### Minimum optical phonon frequency and transverse speed of sound of crystals of space group R-3m

For 14 crystals of space group R-3m, minimum optical phonon frequency and transverse speed of sound were calculated with MACE-MPA-0 in MACE 0.3.16 and are tabulated below.

| crystal | min. optical phonon at Γ (cm⁻¹) | transverse speed of sound (km/s) |
|---|---|---|
| Ti2CO | 184.56 | 4.8 |
| GaInN2 | 101.41 | 3.4 |
| Al2FeCo4W | 101.29 | 2.6 |
| Hf3NbC4 | 99.39 | 4.2 |
| Ga2Fe3Mo3 | 86.83 | 2.4 |
| GaIn3Cd2O8 | 82.58 | 2.7 |
| Ni2SeS | 79.97 | 2.5 |
| YSc2GaN4 | 77.94 | 4.3 |
| KLuTe2 | 77.10 | 1.7 |
| NiCu2Pt | 62.63 | 2.3 |
| Ta2V2WC5 | −32.03 | 3.8 |
| KBiO2 | −74.99 | 2.3 |
| Sc2Ni3S2 | −102.86 | 2.9 |
| GeB4 | −104.95 | 4.1 |

Among these crystals, Ti2CO shows the highest minimum optical phonon frequency and GeB4 the lowest, with 184.56 cm⁻¹ and −104.95 cm⁻¹. Here the minimum optical phonon frequency does not follow the transverse speed of sound in any evident way. Imaginary phonon frequencies appear in the table with a negative sign. Their presence indicates that this form of the structure is not stable.